Band gaps across crystals of space group R-3m that contain sulfur

Below you'll find 13 crystals of space group R-3m that contain sulfur with their band gaps. These are calculated values. The method was GLLB-SC, run in GPAW 26.7.0. The structures were not relaxed with the method used here. That step was done with r2SCAN. The mean atomic mass is simply taken from the composition.

| crystal | mean atomic mass (u) | band gap (eV) |
|---|---|---|
| Mg2SeS | 40 | 4.20 |
| AlAgS2 | 50 | 2.98 |
| KInS2 | 55 | 3.82 |
| TiSn3S8 | 55 | 1.48 |
| RbYS2 | 60 | 4.57 |
| Sr2SeS | 72 | 4.61 |
| YTlS2 | 89 | 2.82 |
| InTlS2 | 96 | 1.43 |
| Ba2SeS | 96 | 4.23 |
| TlBiS2 | 119 | 1.27 |
| Pb2SeS | 131 | 1.07 |
| CdPb3Te2S2 | 132 | 1.29 |
| Pb4Se3S | 137 | 1.02 |

The band gap ranges from 1.02 eV for Pb4Se3S to 4.61 eV for Sr2SeS. Mean atomic mass and band gap mostly move in opposite directions. Where the mean atomic mass is higher, the band gap is usually smaller. Ba2SeS and TiSn3S8 go against this. Ba2SeS has the higher mean atomic mass, 96 u against 55 u. Yet its band gap is larger, 4.23 eV against 1.48 eV. Split the table by whether the crystals contain lead. The 3 that do average 1.13 eV in band gap, the others 3.14 eV.